### Results for crystals that contain scandium: maximum zone-centre phonon frequency without LO shift and Young's modulus

I've put the maximum zone-centre phonon frequency without LO shift and Young's modulus of 12 crystals that contain scandium into the table below. The figures come from MACE-MPA-0 calculations run in MACE.

```json
[
  {"crystal": "Sc2CdSi2O8", "structure": "P-3c1", "max. phonon at Γ, no LO shift (cm⁻¹)": 1042.83, "Young's modulus (GPa)": 62.7},
  {"crystal": "ScAl4InN6", "structure": "Cm", "max. phonon at Γ, no LO shift (cm⁻¹)": 742.23, "Young's modulus (GPa)": 196.0},
  {"crystal": "LuScAlGaO6", "structure": "Cm", "max. phonon at Γ, no LO shift (cm⁻¹)": 724.31, "Young's modulus (GPa)": 172.9},
  {"crystal": "ScNbIr6B", "structure": "F-43m", "max. phonon at Γ, no LO shift (cm⁻¹)": 651.38, "Young's modulus (GPa)": 353.2},
  {"crystal": "YSc5N6", "structure": "C2/m", "max. phonon at Γ, no LO shift (cm⁻¹)": 644.68, "Young's modulus (GPa)": 354.5},
  {"crystal": "Sc2ZnSnO6", "structure": "P-6m2", "max. phonon at Γ, no LO shift (cm⁻¹)": 633.40, "Young's modulus (GPa)": 66.8},
  {"crystal": "ScGaO3", "structure": "R-3c", "max. phonon at Γ, no LO shift (cm⁻¹)": 626.56, "Young's modulus (GPa)": 168.9},
  {"crystal": "Mg2Sc6C", "structure": "Fm-3m", "max. phonon at Γ, no LO shift (cm⁻¹)": 398.85, "Young's modulus (GPa)": 71.5},
  {"crystal": "ScNi6AsP3", "structure": "P-6m2", "max. phonon at Γ, no LO shift (cm⁻¹)": 354.26, "Young's modulus (GPa)": 156.1},
  {"crystal": "ScP", "structure": "rock salt", "max. phonon at Γ, no LO shift (cm⁻¹)": 300.97, "Young's modulus (GPa)": 178.2},
  {"crystal": "ScTaGe4", "structure": "F222", "max. phonon at Γ, no LO shift (cm⁻¹)": 282.61, "Young's modulus (GPa)": 205.7},
  {"crystal": "ScPtSn2", "structure": "P4/mmm", "max. phonon at Γ, no LO shift (cm⁻¹)": 199.07, "Young's modulus (GPa)": 57.4}
]
```

As far as this table goes, knowing the maximum zone-centre phonon frequency without LO shift of a crystal tells you little about its Young's modulus. Of all the crystals here, YSc5N6 has the highest Young's modulus (354.5 GPa) and ScPtSn2 the lowest (57.4 GPa). Bear in mind that these calculations say nothing about whether every one of these crystals can be made. Some are known only as predictions.